**Calculated net spin moment per atom, formation energy, band gap on the k-point mesh and volume per atom of crystals of three elements**

The table below lists the net spin moment per atom, formation energy, band gap on the k-point mesh and volume per atom of 7 crystals of three elements, as calculated with PBE+U in VASP. A gap below 0.1 eV counts as zero.

```
crystal,structure,net moment per atom (μB),formation energy (eV/atom),gap on the k-point mesh (eV),volume per atom (Å³)
EuIn9Ir2,P6/mmm,0.598,-0.22,0.0,25.1
Gd6Al16Os7,Fm-3m,1.526,-0.54,0.0,17.7
V3Pd2O9,Cc,0.071,-1.77,0.8,13.5
Eu2Ga2Co15,R-3m,0.430,0.03,0.0,13.4
TiMnO3,R-3,0.000,-2.96,2.6,11.5
V2SbO6,P4_2nm,0.333,-2.32,0.9,11.1
Cr7CdO12,Im-3,1.000,-2.04,0.0,10.4
```

When the crystals are compared in pairs, the one with the higher formation energy usually has the smaller band gap on the k-point mesh. This does not hold for V3Pd2O9 compared with Cr7CdO12. With a higher formation energy, −1.77 eV/atom versus −2.04 eV/atom, V3Pd2O9 nonetheless has a larger band gap on the k-point mesh, 0.8 eV versus 0.0 eV.